### Table of maximum zone-centre phonon frequency without LO shift, Poisson's ratio, bulk modulus and shear modulus for crystals that contain chlorine

This table contains 13 crystals that contain chlorine together with their maximum zone-centre phonon frequency without LO shift, Poisson's ratio, bulk modulus and shear modulus, each calculated with PET-OMAD-S+D3(BJ) as implemented in UPET 0.3.1.

\begin{tabular}{lrrrrr}
\hline
crystal & structure & max. phonon at Γ, no LO shift (cm⁻¹) & Poisson's ratio & bulk modulus (GPa) & shear modulus (GPa) \\
\hline
Zn2NCl & R3m & 608.06 & 0.3850 & 58.40 & 14.54 \\
Zn2NCl & P3m1 & 606.21 & 0.3798 & 57.99 & 15.16 \\
Cd3Bi2S2Cl8 & C2/m & 354.68 & 0.3384 & 35.69 & 12.92 \\
Mg3Bi2S2Cl8 & C2/m & 471.71 & 0.3247 & 36.06 & 14.31 \\
Zn3Bi2S2Cl8 & C2/m & 405.60 & 0.3197 & 39.25 & 16.08 \\
ZrTiN2Cl2 & P2/m & 728.70 & 0.3158 & 65.08 & 27.33 \\
Cs2Sn2Br3Cl3 & P4mm & 213.16 & 0.3141 & 24.46 & 10.38 \\
YScCl6 & R3 & 319.42 & 0.2774 & 15.42 & 8.06 \\
MgCdCl4 & C2/m & 304.06 & 0.2756 & 25.40 & 13.40 \\
Mg2ZnCl6 & C2/m & 367.95 & 0.2744 & 26.16 & 13.89 \\
Mg2CdCl6 & C2/m & 352.22 & 0.2653 & 24.91 & 13.86 \\
CaMg2Cl6 & C2/m & 348.62 & 0.2650 & 24.38 & 13.59 \\
NaLiCl2 & P4/mmm & 270.79 & 0.2358 & 33.03 & 21.19 \\
\hline
\end{tabular}

With 728.70 cm⁻¹, the maximum zone-centre phonon frequency without LO shift of ZrTiN2Cl2 is the highest in the set. With 213.16 cm⁻¹, that of Cs2Sn2Br3Cl3 is the lowest. The bulk modulus tends to increase with the maximum zone-centre phonon frequency without LO shift: crystals whose maximum zone-centre phonon frequency without LO shift is higher mostly have a higher bulk modulus.

Although the maximum zone-centre phonon frequency without LO shift of Mg2CdCl6 (352.22 cm⁻¹) is higher than that of NaLiCl2 (270.79 cm⁻¹), the bulk modulus of Mg2CdCl6 (24.91 GPa) is lower than that of NaLiCl2 (33.03 GPa). The mean maximum zone-centre phonon frequency without LO shift is 647.66 cm⁻¹ over the 3 entries that contain nitrogen and 340.82 cm⁻¹ over all other entries. Calculations of this kind do not establish whether all of these crystals can be synthesized. Some of them exist only as computed structures.